Each of the 13 films with (001) faces in the table has its electron affinity, ionisation energy and band gap listed, as calculated with PBEsol in SIESTA. Structural relaxation was done beforehand, with PBE.

\begin{tabular}{lrrrrr}
\hline
crystal & crystal structure & film & electron affinity (eV) & ionisation energy (eV) & band gap (eV) \\
\hline
MgWO4(001) & P2/c & 10.0 Å & 4.082 & 7.53 & 3.45 \\
PbSeO3(001) & P2\_1/m & 12.8 Å & 2.662 & 5.82 & 3.16 \\
CsGaS2(001) & C2/c & 5.5 Å & 1.650 & 4.71 & 3.06 \\
ScTaO4(001) & P2/c & 7.7 Å & 3.352 & 6.28 & 2.93 \\
LuNbO4(001) & P2\_1 & 10.7 Å & 0.919 & 3.70 & 2.78 \\
SrS(001) & – & 12 Å, Sr at the surface & 1.611 & 4.16 & 2.54 \\
SiGeO4(001) & P2\_1/c & 9.4 Å & 4.561 & 7.03 & 2.47 \\
SiO2(001) & P4\_2/mnm & 8.1 Å & 4.660 & 6.83 & 2.17 \\
Al2Ga2SiO8(001) & C2/m & 22.5 Å & 5.086 & 6.68 & 1.59 \\
Ge(001) & P4\_32\_12 & 7.2 Å, H-capped & 3.601 & 5.09 & 1.49 \\
In2MoO6(001) & P4\_2/mnm & 19.3 Å & 3.662 & 4.52 & 0.86 \\
NaSb(001) & P2\_1/c & 16.7 Å & 2.556 & 3.19 & 0.64 \\
CoSe2(001) & Pa-3 & 5.8 Å & 4.701 & 4.94 & 0.24 \\
\hline
\end{tabular}

There is a tendency for the ionisation energy to be higher in crystals whose electron affinity is larger. Al2Ga2SiO8(001) and MgWO4(001) go against this. The electron affinity is 5.086 eV for Al2Ga2SiO8(001) and 4.082 eV for MgWO4(001), while the ionisation energy is 6.68 eV for Al2Ga2SiO8(001) and 7.53 eV for MgWO4(001), so Al2Ga2SiO8(001) has the lower ionisation energy despite its larger electron affinity.